## Computed gap between filled and empty levels and maximum atomic spin moment of point defects in crystals that contain oxygen

Below are 16 point defects in crystals that contain oxygen. For each, the gap between filled and empty levels and maximum atomic spin moment were calculated with DD-RSH-CAM, using VASP. Before these calculations, all structures were relaxed with r2SCAN.

```
crystal   crystal structure                      defect  gap between filled and empty levels (eV)  max. spin moment of an atom (μB)
BiFeO3                  R3c  Cr-doped, cell of 30 atoms                                      4.03                              4.36
MgO               rock salt  Cr-doped, cell of 54 atoms                                      5.78                              3.73
Si2N2O               Cmc2_1   V-doped, cell of 40 atoms                                      5.94                              1.02
Ga4CdO7                C2/c  Hg-doped, cell of 24 atoms                                      3.70                              0.70
HfO2                 P2_1/c  Cd-doped, cell of 24 atoms                                      2.20                              0.70
LiTaO3                  R3c  Ba-doped, cell of 40 atoms                                      4.02                              0.69
Al2O3                  R-3c  Te-doped, cell of 40 atoms                                      3.60                              0.68
SrTiO3     cubic perovskite  In-doped, cell of 40 atoms                                      1.61                              0.57
NbInO4                 P2/c  Zn-doped, cell of 24 atoms                                      0.00                              0.40
MgO2                   Pa-3  Te-doped, cell of 48 atoms                                      2.34                              0.37
YAlO3                  Pnma  Pb-doped, cell of 40 atoms                                      2.53                              0.36
Sc2Si2O7               C2/m                    16.7% Pb                                      2.60                              0.35
MgSiO3                 C2/c                      25% Sb                                      3.48                              0.32
LiNbO3                  R3c                    7.14% Te                                      1.78                              0.25
In2CdO4              spinel                      25% Mg                                      0.00                              0.16
LaGaO3                 R-3c  Hg-doped, cell of 30 atoms                                      0.00                              0.14
```

At the top of the range lies Cr-doped BiFeO3, with a maximum atomic spin moment of 4.36 μB. At the bottom lies Hg-doped LaGaO3, with 0.14 μB. The gap between filled and empty levels and the maximum atomic spin moment tend to rise together. Where the gap between filled and empty levels is larger, the maximum atomic spin moment is mostly larger too.

Compare MgSiO3 with 25% Sb and In-doped SrTiO3. The gap between filled and empty levels of MgSiO3 with 25% Sb is larger, at 3.48 eV against 1.61 eV. Yet its maximum atomic spin moment is smaller: 0.32 μB against 0.57 μB. The crystals Cr-doped BiFeO3 and Ba-doped LiTaO3 have almost equal gap between filled and empty levels (4.03 eV and 4.02 eV). Yet their maximum atomic spin moment is clearly different (4.36 μB and 0.69 μB).